## Comparing films that contain tantalum by work function, density of states near the Fermi level and surface energy

The table below lists the work function, density of states near the Fermi level and surface energy of 8 films that contain tantalum, all calculated with PBE in SIESTA.

```
crystal	crystal structure	film	work function (eV)	DOS within 0.2 eV of the Fermi level (states/eV per atom)	surface energy (J/m²)
TaNbSe8(100)	P422	18.0 Å	5.22	0.3	0.08
TaSi2(101)	I4/mmm	9.1 Å	4.67	0.5	2.15
TaCo2Ag(110)	Heusler	6.4 Å	4.47	0.9	2.24
TaPd3(100)	I4/mmm	5.9 Å	4.38	0.8	2.25
TiTaSi2(11-20)	R-3m	7.2 Å	4.35	0.8	1.86
TaNbN2(100)	Imm2	5.9 Å	3.77	0.6	3.08
Ta3B2(100)	P4/mbm	6.2 Å	3.62	0.8	3.47
ZrTaCN(11-20)	P3m1	7.9 Å	3.07	0.5	3.09
```

- No crystal in the table has a surface energy above that of Ta3B2(100), which comes to 3.47 J/m², and none falls below that of TaNbSe8(100), at 0.08 J/m².
- As a loose trend, the surface energy is lower in those crystals whose work function is larger.
- The comparison of TaCo2Ag(110) with TiTaSi2(11-20) goes against the trend. With 4.47 eV to 4.35 eV, TaCo2Ag(110) has the larger work function, but with 2.24 J/m² to 1.86 J/m², its surface energy is the higher of the two.